The values in the table are the distance to the site's neighbours and substitution energy of 14 point defects in crystals that contain selenium, each calculated with rev-vdW-DF2 in VASP.

```
crystal,crystal structure,defect,mean distance to neighbours (Å),substitution energy (eV)
InSe,P6_3/mmc,"Sr-doped, cell of 32 atoms",3.001,-0.6
WSeS,P-3m1,"Br-doped, cell of 24 atoms",2.656,1.3
Sb2Se3,Pnma,"P-doped, cell of 40 atoms",2.631,1.4
TaMoSe4,P-6m2,"S-doped, cell of 24 atoms",2.430,-0.4
Mo2Te3Se,P-6m2,"As-doped, cell of 36 atoms",2.552,1.1
ReW2MoSe8,Pmm2,"As-doped, cell of 24 atoms",2.561,1.1
TaMoSeS3,P3m1,"P-doped, cell of 24 atoms",2.442,2.2
W4Te7Se,Pm,"Fe-doped, cell of 24 atoms",2.612,1.2
GeSb2Te3Se,Pm,"P-doped, cell of 28 atoms",2.514,1.1
ZrHf3Se5S3,Cm,"Br-doped, cell of 24 atoms",2.784,-0.4
NbMoTe2Se2,P-6m2,"Ta-doped, cell of 24 atoms",2.775,0.0
NbRhTe2Se2,Pm,"S-doped, cell of 24 atoms",2.433,-0.4
MoSeS,P-6m2,"Sc-doped, cell of 24 atoms",2.513,0.0
TiSe2,CdI2 type,"S-doped, cell of 27 atoms",2.417,-0.5
```

Among these crystals, Sr-doped InSe had the largest distance to the site's neighbours, at 3.001 Å, and S-doped TiSe2 the smallest, at 2.417 Å. No clear link between the substitution energy and the distance to the site's neighbours emerged from these values. The defect energies were for neutral defects, with atoms taken from or given to the pure elements.